The table brings together 12 crystals of space group P3m1 and their mean nearest-neighbour distance and elastic constant C13, every figure the result of a calculation with PBE, run in GPAW 26.7.0.

```
crystal,mean nearest-neighbour distance (Å),C13 (GPa)
AlBN2,1.6494,109.5
MoSi3C4,1.9137,81.1
ZnSiN2,1.7950,79.0
SiC2,1.7276,69.7
Zn2SeS,2.3886,35.2
BeCd2Te2Se,2.5480,28.6
Si7Ge5,2.4048,25.6
MgCd3Te2Se2,2.7275,25.1
GeSn,2.6384,24.5
MgCd3Te4,2.8420,22.7
Cd2HgTe3,2.8601,22.1
Li3LaBiP,2.7376,21.3
```

The mean nearest-neighbour distance spans the range from 1.6494 Å for AlBN2 to 2.8601 Å for Cd2HgTe3. On the whole, crystals with a larger mean nearest-neighbour distance have a lower elastic constant C13, though the rule is not strict. The comparison of MoSi3C4 with SiC2 goes against the trend. With 1.9137 Å to 1.7276 Å, MoSi3C4 has the larger mean nearest-neighbour distance, but with 81.1 GPa to 69.7 GPa, its elastic constant C13 is the higher of the two.